## Calculated distance to the site's neighbours, change in volume per atom and substitution energy of point defects in crystals that contain germanium

The values below are calculated with LDA in CP2K 2026.2 and cover the distance to the site's neighbours, change in volume per atom and substitution energy of 19 point defects in crystals that contain germanium.

| crystal | crystal structure | defect | mean distance to neighbours (Å) | change in volume (%) | substitution energy (eV) |
|---|---|---|---|---|---|
| GeO2 | P4_2/mnm | Se-doped, cell of 48 atoms | 1.985 | 1.72 | 4.81 |
| Si3Ge3N8 | Pm | C-doped, cell of 28 atoms | 1.818 | 1.25 | 3.71 |
| Si4GeSn3 | P-43m | Bi-doped, cell of 32 atoms | 2.702 | 2.39 | 1.20 |
| Si4GeC | P3m1 | As-doped, cell of 24 atoms | 2.339 | 1.08 | 1.02 |
| SiGe2Pb | P-4m2 | Bi-doped, cell of 32 atoms | 2.779 | 2.40 | 0.89 |
| Si6GeSn | P-42m | Sb-doped, cell of 32 atoms | 2.574 | 1.18 | 0.84 |
| Si7Ge6C | R3 | B-doped, cell of 28 atoms | 2.072 | -2.77 | 0.78 |
| Si3Ge | Pmma | Ga-doped, cell of 32 atoms | 2.374 | 0.46 | 0.62 |
| Ge | diamond | P-doped, cell of 32 atoms | 2.396 | -0.12 | 0.62 |
| Si3Ge5 | P3m1 | As-doped, cell of 32 atoms | 2.445 | 0.35 | 0.49 |
| GeBi2Te4 | R-3m | Sb-doped, cell of 28 atoms | 3.064 | 1.08 | 0.38 |
| Sc2Ge2Te5 | P-3m1 | As-doped, cell of 36 atoms | 2.710 | -1.91 | 0.36 |
| Ge2As2Te5 | P-3m1 | Bi-doped, cell of 36 atoms | 3.054 | 0.76 | 0.28 |
| GeTe | R3m | I-doped, cell of 32 atoms | 3.078 | 0.01 | 0.21 |
| SiGe3Sn2 | P3m1 | P-doped, cell of 24 atoms | 2.502 | -0.52 | 0.15 |
| Si3Ge4Sn | Amm2 | Al-doped, −2% biaxial strain in the (001) plane, cell of 32 atoms | 2.412 | -0.41 | 0.05 |
| Si4Ge3C | R3m | P-doped, cell of 32 atoms | 1.830 | -0.45 | 0.02 |
| Si3Ge2C | P3m1 | As-doped, cell of 24 atoms | 2.340 | 0.34 | -0.05 |
| Ge3N4 | Fd-3m | O-doped, cell of 28 atoms | 2.044 | 1.09 | -0.97 |

No consistent trend links the distance to the site's neighbours to the substitution energy among the crystals listed. Close agreement in distance to the site's neighbours, 1.818 Å for C-doped Si3Ge3N8 and 1.830 Å for P-doped Si4Ge3C, comes with a clear difference in substitution energy, 3.71 eV and 0.02 eV. The largest distance to the site's neighbours belongs to I-doped GeTe, with 3.078 Å. At the other end, the distance to the site's neighbours of C-doped Si3Ge3N8 is smallest, with 1.818 Å. Averaged over the 4 crystals that contain tellurium, the distance to the site's neighbours is 2.976 Å, compared with 2.307 Å for the rest. The defect energies describe neutral defects, with atoms exchanged with the pure elements.